### Maximum atomic spin moment and maximum gap near the Fermi level of point defects in crystals that contain manganese

The following table gives calculated maximum atomic spin moment and maximum gap near the Fermi level for 6 point defects in crystals that contain manganese. The calculations used r2SCAN+rVV10 and were carried out in VASP 6.6.1. The structures used here were first relaxed with r2SCAN. The tabulated values were then calculated on those fixed structures.

```
crystal	crystal structure	defect	max. spin moment of an atom (μB)	max. gap near the Fermi level (eV)
Li2MnN2	P-3m1	N vacancy, cell of 44 atoms	3.265	0.832
Mn3WO6	R-3	Ta-doped, cell of 40 atoms	4.443	1.027
K2MnS2	Ibam	25% As	4.213	1.037
MnF2	P4_2/mnm	Fe-doped, cell of 24 atoms	4.601	1.368
MgMnO2	P2_1/m	Mn-on-Mg antisite (site 2 of 2), cell of 32 atoms	4.469	1.744
MnCO3	R-3c	Mn vacancy, cell of 39 atoms	4.572	2.076
```

Sorting by maximum atomic spin moment and by maximum gap near the Fermi level gives broadly similar orders, since crystals with a larger maximum atomic spin moment tend to have a larger maximum gap near the Fermi level. When Ta-doped Mn3WO6 and K2MnS2 with 25% As are compared, the tendency is reversed: Ta-doped Mn3WO6 has the larger maximum atomic spin moment, 4.443 μB against 4.213 μB, yet its maximum gap near the Fermi level is smaller, 1.027 eV against 1.037 eV. The maximum gap near the Fermi level spans a range from 0.832 eV for the N vacancy in Li2MnN2 up to 2.076 eV for the Mn vacancy in MnCO3. The mean maximum gap near the Fermi level is 1.616 eV among the 3 crystals that contain oxygen and 1.079 eV among those that do not.